Below are the density of states near the Fermi level, volume per atom, density and formation energy of 10 crystals that contain platinum. They were calculated with r2SCAN. The program was the unnamed code.

```
crystal,DOS within 0.2 eV of the Fermi level (states/eV per atom),volume per atom (Å³),density (g/cm³),formation energy (eV/atom)
La2TiPtS6 (Fm-3m),0.28,21.236,5.576,-1.459
Al4Ni3Pt (Cmmm),0.37,12.418,8.008,-0.756
CoNiPtSi3 (R3m),0.48,13.472,8.155,-0.326
BaPt4Si4 (I4/m),0.24,18.494,10.276,-0.877
AlCu2Pt (Heusler),0.30,13.080,11.082,-0.375
AgPtMo6 (Pm-3),0.87,15.619,11.677,0.157
Pt5Si3Ge2 (P4/mmm),0.34,15.240,13.129,-0.132
PtRu3 (Imm2),1.05,13.925,14.856,0.060
YPt5 (P6/mmm),0.69,18.036,16.332,-0.747
Pt3Ru2 (R-3m),1.00,14.601,17.910,-0.011
```

- Crystals with a higher formation energy mostly have a higher density of states near the Fermi level as well.
- Pt5Si3Ge2 and YPt5 form an exception. Pt5Si3Ge2 has the higher formation energy of the two, with −0.132 eV/atom against −0.747 eV/atom. Its density of states near the Fermi level, however, is lower, with 0.34 states/eV per atom against 0.69 states/eV per atom.
- The comparison of AlCu2Pt with Al4Ni3Pt also runs against the tendency. The formation energy is −0.375 eV/atom for AlCu2Pt and −0.756 eV/atom for Al4Ni3Pt, so it is higher for AlCu2Pt. The density of states near the Fermi level is 0.30 states/eV per atom for AlCu2Pt and 0.37 states/eV per atom for Al4Ni3Pt, so it is lower for AlCu2Pt.
- The highest density of states near the Fermi level belongs to PtRu3. The lowest density of states near the Fermi level belongs to BaPt4Si4.